Below are density, band gap, formation energy and lattice parameter a for 12 crystals with the zinc-blende structure. All numbers come from our own rSCAN calculations in VASP 6.6.1.

```
crystal  density (g/cm³)  band gap (eV)  formation energy (eV/atom)   a (Å)
PdTe               7.202          0.000                      -0.158  5.9985
NiSb               6.630          0.000                       0.213  5.6543
InN                6.857          0.000                      -0.112  4.9972
InSb               5.563          0.000                      -0.240  6.5612
GaSb               5.508          0.359                      -0.235  6.1350
SiGe               3.904          0.777                       0.025  5.5545
GaAs               5.288          0.919                      -0.460  5.6637
AlSb               4.181          1.478                      -0.274  6.1827
ZnTe               5.593          1.739                      -0.560  6.1159
ZnSe               5.274          1.843                      -0.844  5.6650
MgSe               3.282          3.286                      -1.472  5.9348
MgO                2.844          4.356                      -2.908  4.5490
```

Down one group of the periodic table the band gap decreases step by step: AlSb 1.478 eV, GaSb 0.359 eV, InSb 0.000 eV. The table shows the formation energy mostly running against the band gap: larger band gap, lower formation energy. SiGe and InSb do not fit the tendency. With the larger band gap (0.777 eV against 0.000 eV), SiGe still has the higher formation energy (0.025 eV/atom against -0.240 eV/atom).